Calculations with PET-MAD-S 1.6 in UPET provided the mean nearest-neighbour distance, formation energy and density of 11 crystals of four elements, which are presented in the following table. Unlike the other columns, the mean atomic mass is not a result of the calculations but is obtained from the formula of each crystal.

| crystal | mean nearest-neighbour distance (Å) | mean atomic mass (u) | formation energy (eV/atom) | density (g/cm³) |
|---|---|---|---|---|
| Ba2HI2F (P2_1/m) | 2.9854 | 91.4 | -2.42 | 5.216 |
| GaCuSeS (P-4) | 2.3331 | 61.1 | -0.65 | 5.023 |
| Zr10AlGaSi6 (P-31m) | 2.7475 | 65.4 | -0.79 | 5.865 |
| MgZn2BeS4 (R3m) | 2.2602 | 36.5 | -1.19 | 3.190 |
| MgZn3CdSe5 (R3m) | 2.4846 | 72.8 | -0.95 | 4.909 |
| AlSb2AsP2 (P3m1) | 2.5083 | 67.9 | -0.07 | 3.724 |
| Cs3Bi2AsF18 (P-3) | 2.0659 | 51.4 | -2.51 | 4.633 |
| TaNb3As2P2 (Cm) | 2.5527 | 83.9 | -0.92 | 8.336 |
| Lu6ZnSnC2 (P4/mmm) | 2.5347 | 125.8 | -0.65 | 10.072 |
| MgGeSbAs (P-4) | 2.5721 | 73.4 | -0.22 | 4.373 |
| Ag5PS4Cl2 (Amm2) | 2.3454 | 64.1 | -0.42 | 4.940 |

- Crystals with a higher mean atomic mass tend to have a larger mean nearest-neighbour distance as well, although the trend is not without exceptions.
- An exception is Lu6ZnSnC2. Its mean atomic mass (125.8 u) is higher than that of Zr10AlGaSi6 (65.4 u), yet its mean nearest-neighbour distance, 2.5347 Å, is smaller than the 2.7475 Å of Zr10AlGaSi6.
- With a mean nearest-neighbour distance of 2.9854 Å, Ba2HI2F stands at the top of the set. Cs3Bi2AsF18 stands at the bottom, with 2.0659 Å.

Calculations of this kind do not establish whether all of these crystals can be made, and some of them exist only on paper.